### Computed band gap, ionisation energy and electron affinity: films with (11-20) faces

Below are band gap, ionisation energy and electron affinity of 7 films with (11-20) faces, all computed with HSE06@PBE using GPAW 26.7.0. All crystal structures had been relaxed with PBEsol before these calculations.

| crystal | crystal structure | film | band gap (eV) | ionisation energy (eV) | electron affinity (eV) |
|---|---|---|---|---|---|
| Al2InAs3(11-20) | P3m1 | 6.2 Å | 0.951 | 5.60 | 4.65 |
| AlGaO3(11-20) | R3c | 4.9 Å | 3.702 | 8.14 | 4.44 |
| AlGaSbAs(11-20) | P3m1 | 8.3 Å | 1.518 | 5.28 | 3.76 |
| CdZnS2(11-20) | R3m | 5.9 Å | 3.075 | 6.66 | 3.59 |
| Ag2IBr(11-20) | R3m | 6.7 Å | 2.988 | 6.57 | 3.58 |
| GaAlN2(11-20) | R3m | 9.4 Å | 3.340 | 6.58 | 3.24 |
| AlBN2(11-20) | R3m | 7.1 Å | 3.363 | 5.74 | 2.37 |

A higher ionisation energy mostly goes with a larger band gap. One case against the tendency is CdZnS2(11-20) versus AlBN2(11-20): ionisation energy 6.66 eV against 5.74 eV, but band gap 3.075 eV against 3.363 eV, so the band gap of CdZnS2(11-20) is smaller.